Films that contain selenium: electron affinity and ionisation energy

The table lists the electron affinity and ionisation energy of 10 films that contain selenium. All values were calculated with PBEsol in CP2K. Before these calculations, all structures had been relaxed with PBE.

| crystal | crystal structure | film | electron affinity (eV) | ionisation energy (eV) |
|---|---|---|---|---|
| LaCuSeO(100) | P4/nmm | 4.1 Å | 2.9 | 4.1 |
| NaBiSeS(100) | Pmn2_1 | 4.2 Å | 3.1 | 4.4 |
| Cs2Se3(100) | Cmc2_1 | 16.2 Å | 3.6 | 4.4 |
| SrSnSe2(11-20) | R-3m | 6.6 Å | 3.6 | 3.6 |
| MgPbSeS(11-20) | R3m | 6.1 Å | 3.8 | 4.5 |
| SnSe(001) | rock salt | 9.1 Å | 4.0 | 4.3 |
| Na3PSe4(001) | P-42_1c | 11.2 Å | 4.0 | 5.5 |
| Cd5Te4Se(010) | R3m | 9.3 Å | 4.1 | 5.4 |
| Sc2GeTe3Se(010) | Imm2 | 5.9 Å | 4.1 | 4.6 |
| Cd6Te5Se(10-10) | P31m | 13.9 Å | 4.2 | 5.4 |

In this table, electron affinity and ionisation energy mostly rise together. A few crystals may depart from this. An example against the trend is Sc2GeTe3Se(010). Its electron affinity of 4.1 eV exceeds the 4.0 eV of Na3PSe4(001). Its ionisation energy of 4.6 eV is nonetheless lower than that of Na3PSe4(001), which is 5.5 eV. The electron affinity of Cd6Te5Se(10-10) is the largest in this set, at 4.2 eV. At the other end, LaCuSeO(100) has an electron affinity of 2.9 eV. Of the crystals listed, 3 contain tellurium. These have a mean electron affinity of 4.1 eV, compared with 3.6 eV for the remainder.